The table listed the band gap and formation energy of 10 crystals of space group Cmc2_1 that contain nitrogen, calculated with r2SCAN in VASP. The mean atomic mass was not a calculated result. It followed directly from the chemical formula.

\begin{tabular}{lrrr}
\hline
crystal & mean atomic mass (u) & band gap (eV) & formation energy (eV/atom) \\
\hline
Ta2CN & 96.98 & 0.0 & -0.8435 \\
ZrW2N3 & 83.49 & 0.0 & -0.7166 \\
Hf3N2O3 & 76.44 & 3.8 & -3.0198 \\
TaNbN2 & 75.47 & 0.0 & -1.3679 \\
ScIn2N3 & 52.77 & 1.9 & -0.7193 \\
Ge3N2O3 & 36.74 & 1.9 & -0.9183 \\
Sc2GaN3 & 33.61 & 1.4 & -1.5015 \\
Ti2N2O & 27.95 & 2.4 & -2.0711 \\
Si2N2O & 20.04 & 5.6 & -1.8764 \\
LiSi2N3 & 17.52 & 5.7 & -1.3730 \\
\hline
\end{tabular}

The table showed a tendency for crystals of higher mean atomic mass to have a smaller band gap. An exception was Hf3N2O3: its mean atomic mass of 76.44 u was higher than the 33.61 u of Sc2GaN3, yet its band gap, 3.8 eV, was larger than that of Sc2GaN3, 1.4 eV. Averaged over the 4 crystals that contain oxygen, the band gap was 3.4 eV, and over the rest 1.5 eV.